For 9 crystals of space group C2/m that contain sulfur, volume per atom, formation energy and density were calculated with UPET 0.3.1 at the PET-OMat-S level, and the results are collected below. As for the mean atomic mass, it is given by the formula rather than computed.

```
crystal     volume per atom (Å³)  formation energy (eV/atom)  mean atomic mass (u)  density (g/cm³)
ZrCS                        15.1                       -0.58                  45.1             4.98
LiCrS2                      15.9                       -1.02                  30.8             3.22
Nb5Se2S2                    18.3                       -0.78                  76.3             6.92
NaLiS2                      19.2                       -0.86                  23.5             2.03
Pt2WSnS8                    22.2                       -0.34                  79.1             5.91
PtSn3Se4S4                  25.4                       -0.38                  82.9             5.42
CdPb5S6                     26.1                       -0.53                 111.7             7.11
Pb5SeS4                     27.6                       -0.55                 124.3             7.47
Sn4TeSe2S                   28.2                       -0.38                  99.1             5.83
```

As a rule, a larger volume per atom goes along with a higher mean atomic mass in this table. The trend does not hold for NaLiS2 and ZrCS. Although NaLiS2 has the larger volume per atom (19.2 Å³ against 15.1 Å³), its mean atomic mass is lower: 23.5 u against 45.1 u. The largest volume per atom in the table belongs to Sn4TeSe2S, at 28.2 Å³, and the smallest to ZrCS, at 15.1 Å³. On average, the volume per atom comes to 24.9 Å³ for the 4 crystals that contain selenium, against 19.7 Å³ for the rest.